We calculated the elastic constant C11, density, shear modulus and formation energy of 11 crystals of space group P3m1 that contain sulfur with PET-MAD-S 1.6+D3(BJ) as implemented in UPET, and the values are collected in the table.

| crystal | C11 (GPa) | density (g/cm³) | shear modulus (GPa) | formation energy (eV/atom) |
|---|---|---|---|---|
| Zn3BeS4 | 132.25 | 3.8 | 39 | −1.081 |
| TiSnS4 | 137.08 | 3.8 | 24 | −1.071 |
| ZrHfTi2S8 | 139.54 | 4.1 | 27 | −1.723 |
| Ga3InS4 | 107.90 | 4.2 | 22 | −0.800 |
| TiSn4Se2S8 | 127.27 | 4.6 | 22 | −0.739 |
| ZrSn4Se2S8 | 126.56 | 4.6 | 22 | −0.819 |
| TiSn2Se2S4 | 126.30 | 4.7 | 23 | −0.834 |
| MgZnHgS3 | 89.75 | 4.8 | 20 | −0.988 |
| Ga4Se3S | 105.09 | 4.8 | 21 | −0.720 |
| TiSn3Se4S4 | 119.13 | 5.0 | 21 | −0.720 |
| HfSn4Se2S8 | 126.60 | 5.0 | 21 | −0.819 |

The shear modulus ranged from 20 GPa for MgZnHgS3 to 39 GPa for Zn3BeS4. A tendency was seen for the shear modulus to be lower in crystals with a higher density. An exception was TiSn2Se2S4, whose density of 4.7 g/cm³ exceeded the 4.2 g/cm³ of Ga3InS4, while its shear modulus of 23 GPa was higher than the 22 GPa of Ga3InS4.